The values below are calculated with PBE in VASP and cover the work function, surface energy, mean nearest-neighbour distance and density of states near the Fermi level of 7 films with (110) faces.

```
crystal       crystal structure    film  work function (eV)  surface energy (J/m²)  mean nearest-neighbour distance (Å)  DOS within 0.2 eV of the Fermi level (states/eV per atom)
FeNi2(110)               I4/mmm   3.6 Å               4.700                  2.217                               2.4201                                                      1.171
CuSe2(110)                 Pa-3   6.6 Å               5.080                  0.327                               2.3853                                                      0.582
AlFe2W(110)             Heusler   6.2 Å               4.726                  2.483                               2.4688                                                      0.907
Mo(110)                     bcc  13.4 Å               4.527                  2.852                               2.6803                                                      0.830
InP(110)              rock salt   5.9 Å               4.659                  0.703                               2.7135                                                      0.695
ScInCu2(110)            Heusler   9.1 Å               4.021                  1.271                               2.7529                                                      0.630
TiAl(110)                P4/mmm  10.0 Å               4.036                  1.622                               2.7896                                                      0.902
```

The density of states near the Fermi level mostly increases along with the surface energy: a higher surface energy usually comes with a higher density of states near the Fermi level. The tendency does not hold for Mo(110) and FeNi2(110). With a surface energy of 2.852 J/m², Mo(110) exceeds FeNi2(110) (2.217 J/m²) in this respect, but its density of states near the Fermi level of 0.830 states/eV per atom is lower than that of FeNi2(110), which is 1.171 states/eV per atom. The surface energy ranges from 0.327 J/m² for CuSe2(110) to 2.852 J/m² for Mo(110).